## Calculated values for crystals of space group Imm2: maximum zone-centre phonon frequency without LO shift and volume per atom

For 13 crystals of space group Imm2, the maximum zone-centre phonon frequency without LO shift and volume per atom were computed with MACE 0.3.16 using MACE-MPA-0. The values are collected in the table below.

```
crystal     max. phonon at Γ, no LO shift (cm⁻¹)  volume per atom (Å³)
Cd4HgTe5                                     144                 36.86
Ge3Sn4Pb3                                    180                 33.59
Cd5TeSeS3                                    253                 28.92
Ga5Sb4P                                      330                 27.72
GePb3C2                                      401                 22.32
Sr2PtS2O2                                    584                 19.78
Cd2SiH2O5                                   3633                 14.58
CoIrRu                                       186                 13.20
NaLaRu2O6                                    584                 12.04
YScBN3                                       692                 11.81
TiTaNbC3                                     660                 10.91
Hf2Al3C2N3                                   723                 10.44
LaTiAl2O6                                    758                 10.35
```

- Of the crystals listed, Cd4HgTe5 has the largest volume per atom, at 36.86 Å³, and LaTiAl2O6 the smallest, at 10.35 Å³.
- A larger volume per atom generally goes along with a lower maximum zone-centre phonon frequency without LO shift in this table.
- A comparison of Cd2SiH2O5 with TiTaNbC3 runs the other way. With 14.58 Å³ against 10.91 Å³, the volume per atom of Cd2SiH2O5 is larger, while its maximum zone-centre phonon frequency without LO shift, 3633 cm⁻¹ against 660 cm⁻¹, is higher.
- A further exception is provided by GePb3C2 and CoIrRu. Although GePb3C2 has the larger volume per atom (22.32 Å³ against 13.20 Å³), its maximum zone-centre phonon frequency without LO shift is higher than that of CoIrRu (401 cm⁻¹ against 186 cm⁻¹).
- Taken together, the 3 crystals that contain cadmium reach a mean volume per atom of 26.79 Å³. For the remaining crystals the mean is 17.22 Å³.